The table lists the Grüneisen parameter, elastic constant C44 and heat capacity at 300 K of 11 crystals of four elements, which we calculate with PBEsol in VASP 6.6.1. The protocol does not test whether every crystal here can be made. Some are known only from calculations.

```
crystal             Grüneisen parameter at 300 K  C44 (GPa)  isobaric heat capacity at 300 K (J/(K·mol of atoms))
ScGaAsP (R3m)                              0.172          0                                                  22.8
Al4SbAs2P (P-42m)                          0.450         48                                                  22.0
AlGa2InAs4 (I-42m)                         0.620         48                                                  23.2
Li2ZnSnS4 (I-42m)                          0.664         21                                                  21.9
AlBPN (P3m1)                               0.678         78                                                  15.6
SrZnPF (P4/nmm)                            1.429         38                                                  23.5
Rb2NaRhF6 (Fm-3m)                          1.527         20                                                  22.8
NbNiRuSi2 (I-4m2)                          1.884         72                                                  22.2
YScAlN3 (P3m1)                             1.927        125                                                  19.5
YScIn2N4 (R-3m)                            1.943         77                                                  20.9
YScGaN3 (P3m1)                             2.177         79                                                  20.4
```

Sorting by heat capacity at 300 K, we find that the elastic constant C44 mostly falls as the heat capacity at 300 K rises. A comparison of AlGa2InAs4 and Li2ZnSnS4 runs against this tendency. AlGa2InAs4 has the higher heat capacity at 300 K of the two (23.2 J/(K·mol of atoms) against 21.9 J/(K·mol of atoms)), while its elastic constant C44 (48 GPa) is higher than that of Li2ZnSnS4 (21 GPa). The elastic constant C44 is highest for YScAlN3, at 125 GPa, and lowest for ScGaAsP, at 0 GPa.